# Crystals that contain nickel: longitudinal speed of sound, mean nearest-neighbour distance, Young's modulus and bulk modulus

Calculations with EAM, run in LAMMPS 22 Jul 2025, supply the longitudinal speed of sound, mean nearest-neighbour distance, Young's modulus and bulk modulus of the 8 crystals that contain nickel in the table.

| crystal | structure | longitudinal speed of sound (km/s) | mean nearest-neighbour distance (Å) | Young's modulus (GPa) | bulk modulus (GPa) |
|---|---|---|---|---|---|
| CoNiPd2Pt2 | P2_1/m | 4.59 | 2.60 | 175.3 | 225.79 |
| Co6NiPd | Pmn2_1 | 5.29 | 2.51 | 160.3 | 179.29 |
| Ni2PdPt | C2/m | 4.49 | 2.60 | 156.2 | 197.34 |
| CoNiPd4 | P4/nmm | 4.84 | 2.63 | 151.1 | 182.77 |
| CoNi2Pd | P4/mmm | 4.88 | 2.52 | 149.3 | 156.35 |
| CoNiCu3Pt | P3m1 | 4.32 | 2.52 | 140.0 | 148.11 |
| FeNi2Au | Pmma | 3.83 | 2.54 | 99.3 | 130.00 |
| Al4NiPt | I422 | 3.33 | 2.61 | 22.2 | 58.88 |

The longitudinal speed of sound ranges from 3.33 km/s for Al4NiPt to 5.29 km/s for Co6NiPd. Crystals with a higher longitudinal speed of sound tend to have a higher Young's modulus as well. Compare CoNi2Pd with CoNiPd2Pt2: the longitudinal speed of sound of CoNi2Pd, 4.88 km/s, exceeds that of CoNiPd2Pt2, 4.59 km/s, yet the Young's modulus of CoNi2Pd, 149.3 GPa, is lower than the 175.3 GPa of CoNiPd2Pt2. Averaged over the 5 crystals that contain palladium, the longitudinal speed of sound comes to 4.82 km/s, compared with 3.83 km/s for the rest.